**Table of band gap and mean nearest-neighbour distance for crystals that contain tin**

Calculated band gap and mean nearest-neighbour distance for 8 crystals that contain tin. Method LDA, program Quantum ESPRESSO.

```
crystal             structure  band gap (eV)  mean nearest-neighbour distance (Å)
CuAu5Sn6                P-3m1           0.00                               2.7203
ScPd2Sn               Heusler           0.00                               2.7841
ScAgSn           half-Heusler           0.00                               2.7455
SnP               zinc blende           0.00                               2.6256
SnC                    P6_3mc           1.09                               2.1625
Ba4CaSn5O15            P4/mmm           1.10                               2.1940
SrSnO3       cubic perovskite           1.67                               2.1775
ZrSnPb2O6              P4/mmm           2.41                               2.1911
```

- In most rows a larger mean nearest-neighbour distance goes with a smaller band gap.
- Exception: ZrSnPb2O6 has the larger mean nearest-neighbour distance (2.1911 Å vs 2.1625 Å for SnC), but its band gap is larger (2.41 eV vs 1.09 eV).
- Ba4CaSn5O15 and ZrSnPb2O6: nearly equal mean nearest-neighbour distance (2.1940 Å, 2.1911 Å), clearly different band gap (1.10 eV, 2.41 eV).

With LDA, band gaps are typically underestimated relative to measurement.